### A look at the formation energy, lattice parameter a and density of crystals of space group Aem2

For this comparison I took 11 crystals of space group Aem2 and calculated their formation energy, lattice parameter a and density with LDA, using CP2K. Unlike the other values, the mean atomic mass comes straight from the chemical formula.

```
crystal     formation energy (eV/atom)  mean atomic mass (u)  a (Å)  density (g/cm³)
Mg4Te2SeS                      -1.0433                  57.9  8.662            3.406
VMoSi2Ge2                      -0.3091                  58.1  9.020            7.164
CdSiAs2                        -0.0522                  72.6  8.204            5.144
GaInAs2                        -0.2579                  83.6  8.277            5.597
CdGeAs2                        -0.0272                  83.7  8.284            5.672
Cd2GeSnAs4                     -0.0369                  89.5  8.392            5.735
CdSnAs2                        -0.0636                  95.2  8.533            5.799
CdCu2SiTe4                     -0.0534                  97.2  8.466            5.926
ZrCdCu2Te4                     -0.2299                 105.1  8.692            6.043
Cu2HgSiTe4                     -0.0517                 108.3  8.529            6.637
CdCu2SnTe4                     -0.1087                 108.6  8.799            6.174
```

Of all the crystals in the table, VMoSi2Ge2 has the highest density, 7.164 g/cm³. The lowest density, 3.406 g/cm³, belongs to Mg4Te2SeS. I see a general tendency for the lattice parameter a to be larger when the density is higher. It is a tendency, not a law. The tendency does not hold for Cd2GeSnAs4 compared with Mg4Te2SeS. Although the density of Cd2GeSnAs4 is higher (5.735 g/cm³ against 3.406 g/cm³), its lattice parameter a, 8.392 Å, is smaller than the 8.662 Å of Mg4Te2SeS. Here only one element changes, going down a group, and the density climbs at each step: CdSiAs2 5.144 g/cm³, CdGeAs2 5.672 g/cm³, CdSnAs2 5.799 g/cm³.